**Computed volume per atom, density and formation energy for crystals that contain tin**

Calculation setup: SCAN, code VASP 6.6.1. The table gives volume per atom, density and formation energy for 9 crystals that contain tin. Note on the mass column: it is determined by the formula and involves no calculation.

| crystal | volume per atom (Å³) | density (g/cm³) | formation energy (eV/atom) | mean atomic mass (u) |
|---|---|---|---|---|
| AuPdSn8 (C222) | 24.4 | 8.5 | -0.13 | 125.31 |
| Ge4Sn (R3m) | 25.3 | 5.4 | 0.06 | 81.85 |
| Ca3SnSe (Pm-3m) | 32.3 | 3.3 | -1.07 | 63.58 |
| Si3Sn (R3m) | 23.3 | 3.6 | 0.17 | 50.74 |
| Au3Sn (Fm-3m) | 18.8 | 15.7 | 0.01 | 177.41 |
| SnPbBi2O6 (Pmm2) | 16.7 | 8.3 | -1.23 | 83.99 |
| Nb3Sn (Pm-3n) | 18.5 | 8.9 | -0.26 | 99.36 |
| SiSn2Pb5 (R3m) | 36.7 | 7.4 | 0.18 | 162.69 |
| Sr2TiSnO6 (P4/mmm) | 12.7 | 5.7 | -3.01 | 43.78 |

Volume per atom ranges from 12.7 Å³ for Sr2TiSnO6 to 36.7 Å³ for SiSn2Pb5. There is a positive tendency between formation energy and volume per atom. Where the formation energy is higher, the volume per atom is mostly larger too. Si3Sn goes against this: its formation energy is higher than that of Ca3SnSe (0.17 eV/atom against -1.07 eV/atom), yet its volume per atom is smaller (23.3 Å³ against 32.3 Å³).